# Electron affinity, ionisation energy and mean nearest-neighbour distance across films with (101) faces, as calculated

The table below lists the electron affinity, ionisation energy and mean nearest-neighbour distance of 7 films with (101) faces, all calculated with PBEsol in the unnamed plane-wave code.

| crystal | crystal structure | film | electron affinity (eV) | ionisation energy (eV) | mean nearest-neighbour distance (Å) |
|---|---|---|---|---|---|
| LaZnPO(101) | P4/nmm | 10.9 Å | 1.9 | 2.9 | 2.3361 |
| Ba3Lu2O6(101) | I4/mmm | 4.2 Å | 1.5 | 4.1 | 2.2178 |
| Bi2TeO2(101) | I4/mmm | 7.6 Å | 3.2 | 4.1 | 2.3520 |
| BiVO4(101) | I4_1/a | 14.0 Å | 3.7 | 6.0 | 1.8044 |
| ZrO2(101) | – | 15 Å, O at the surface | 3.2 | 6.8 | 2.0700 |
| TiO2(101) | I4_1/amd | 10.5 Å | 5.0 | 7.5 | 1.8595 |
| GeO2(101) | P4_12_12 | 8.2 Å | 5.2 | 8.5 | 1.7647 |

- GeO2(101) has the smallest mean nearest-neighbour distance in the set, 1.7647 Å, while that of Bi2TeO2(101) is the largest, at 2.3520 Å.
- Where the ionisation energy is higher, the mean nearest-neighbour distance is usually smaller.
- One pair that goes against it is Bi2TeO2(101) and LaZnPO(101). Although Bi2TeO2(101) has the higher ionisation energy, 4.1 eV compared with 2.9 eV, its mean nearest-neighbour distance of 2.3520 Å is larger than the 2.3361 Å of LaZnPO(101).